**Summary of outward shift of the neighbours, density of states near the Fermi level and maximum shift of a host atom for sulfur vacancies**

Calculations with r2SCAN+D3(BJ) in VASP gave the outward shift of the neighbours, density of states near the Fermi level and maximum shift of a host atom listed here for 10 sulfur vacancies.

```
crystal	crystal structure	defect	mean outward shift of neighbours (Å)	DOS within 0.4 eV of the Fermi level (states/eV per atom)	max. shift of a host atom (Å)
Ti2SnS6	P-31m	S vacancy, cell of 26 atoms	0.2	0.122	0.43
TaWMo2S8	P3m1	S vacancy (site 2 of 8), cell of 35 atoms	0.2	0.136	0.36
NbMo3Se4S4	Pm	S vacancy (site 1 of 4), cell of 23 atoms	-0.1	0.158	0.11
Pt3Se4S2	P3m1	S vacancy (site 1 of 2), cell of 35 atoms	0.1	0.205	0.21
VWS4	P-6m2	S vacancy (next to 3 W), cell of 23 atoms	0.0	0.212	0.05
W3MoTe4S4	Pm	S vacancy (site 4 of 4), cell of 23 atoms	0.1	0.302	0.19
ReWMo2S8	Pmm2	S vacancy (next to 1 Mo and 2 W), cell of 23 atoms	0.0	0.324	0.11
TiS2	CdI2 type	S vacancy, cell of 26 atoms	0.3	0.348	0.31
TaWS4	P-6m2	S vacancy (next to 3 W), cell of 23 atoms	0.0	0.392	0.04
HfTiSe2S2	Pm	S vacancy (next to 1 Hf and 2 Ti), cell of 23 atoms	0.4	0.406	0.40
```

A larger maximum shift of a host atom tended to go with a larger outward shift of the neighbours. A counterexample was the S vacancy in NbMo3Se4S4 compared with the S vacancy in TaWS4. Its maximum shift of a host atom of 0.11 Å exceeded the 0.04 Å of the S vacancy in TaWS4, but its outward shift of the neighbours of -0.1 Å was smaller than the 0.0 Å of the S vacancy in TaWS4.